Crystals of space group R-3m: volume per atom and density

Below are the volume per atom and density of 12 crystals of space group R-3m. They were calculated, not measured. The method was PBEsol, and the program was the unnamed code. The mean atomic mass was taken from the formula. The calculations do not affect it.

| crystal | volume per atom (Å³) | mean atomic mass (u) | density (g/cm³) |
|---|---|---|---|
| CuPt | 13.4 | 129.3 | 16.0 |
| HfTaN2 | 10.9 | 96.9 | 14.8 |
| CrPdO2 | 11.2 | 47.6 | 7.0 |
| NiAu | 13.9 | 127.8 | 15.2 |
| Pb | 32.2 | 207.2 | 10.7 |
| Mo2N | 11.7 | 68.6 | 9.7 |
| CaIrN2 | 11.3 | 65.1 | 9.6 |
| Re | 14.6 | 186.2 | 21.2 |
| Ti | 16.6 | 47.9 | 4.8 |
| Bi2Se3 | 28.1 | 131.0 | 7.7 |
| NiPt | 13.0 | 126.9 | 16.2 |
| ZrTiN2 | 10.6 | 41.8 | 6.6 |

The largest volume per atom in the table belongs to Pb, with 32.2 Å³. The smallest belongs to ZrTiN2, with 10.6 Å³. Where the mean atomic mass is higher, the volume per atom is mostly larger too. NiPt does not fit this pattern when set beside Ti. Its mean atomic mass is higher, 126.9 u against 47.9 u. Its volume per atom is smaller, 13.0 Å³ against 16.6 Å³.